**Crystals of space group R3: minimum direct gap, density and volume per atom**

Here we look at 9 crystals of space group R3. For each one, the table gives the minimum direct gap, density and volume per atom, calculated with PBEsol using VASP.

```
crystal     minimum direct gap (eV)  density (g/cm³)  volume per atom (Å³)
ScGa5N6                       2.203            5.596                 11.81
LiHf2InO6                     4.135            7.923                 12.05
CsCdN3O6                      2.282            3.956                 14.63
K2NbBiO6                      1.381            4.890                 16.17
Ag6AsPS6                      1.532            5.522                 20.31
MgTiAs2S6                     1.080            3.341                 20.59
ZnCdSi2Se6                    0.568            5.433                 21.63
ScAlGa2Se6                    0.835            5.241                 21.71
MgTiBi2S6                     0.894            5.121                 22.13
```

Among these crystals, the minimum direct gap is largest for LiHf2InO6, where it reaches 4.135 eV. It is smallest for ZnCdSi2Se6, at 0.568 eV. In this table, a larger minimum direct gap mostly comes with a smaller volume per atom. We should read this as a tendency, since not every pair of crystals follows it.

One exception is given by MgTiBi2S6 and ZnCdSi2Se6, with values of minimum direct gap of 0.894 eV and 0.568 eV and values of volume per atom of 22.13 Å³ and 21.63 Å³. Here the crystal with the larger minimum direct gap, MgTiBi2S6, has the larger volume per atom. Taking the mean minimum direct gap over the 3 crystals that contain oxygen gives 2.599 eV. For the remaining crystals, the mean is 1.185 eV.

We should add that whether every one of these crystals can be made is not something these calculations reveal. Some of them are only on paper.